## Calculated net spin moment per atom and density of states near the Fermi level of films that contain copper

Given below are net spin moment per atom and density of states near the Fermi level of 6 films that contain copper, as calculated with r2SCAN using the unnamed code. Relaxation of the structures was done earlier, with PBEsol, a different method.

| crystal | crystal structure | film | net moment per atom (μB) | DOS within 0.2 eV of the Fermi level (states/eV per atom) |
|---|---|---|---|---|
| Fe3Cu(001) | – | 14 Å, Cu at the surface | 1.98 | 0.716 |
| TaCo2Cu(11-20) | P3m1 | 5.3 Å | 0.76 | 0.746 |
| CoCu2Ru(11-20) | P3m1 | 7.7 Å | 0.67 | 0.699 |
| AlCoCu(110) | I4mm | 4.0 Å | 0.50 | 0.672 |
| CoCu2Ag(11-20) | P-6m2 | 3.9 Å | 0.46 | 0.405 |
| MgZnCuO3(11-20) | P3m1 | 9.6 Å | 0.17 | 0.217 |

The highest density of states near the Fermi level is found for TaCo2Cu(11-20) (0.746 states/eV per atom), the lowest for MgZnCuO3(11-20) (0.217 states/eV per atom). Where the density of states near the Fermi level is higher, the net spin moment per atom is usually larger as well. Against this trend, the net spin moment per atom of TaCo2Cu(11-20) (0.76 μB) is smaller than that of Fe3Cu(001) (1.98 μB), even though the density of states near the Fermi level of TaCo2Cu(11-20) (0.746 states/eV per atom) is higher than that of Fe3Cu(001) (0.716 states/eV per atom).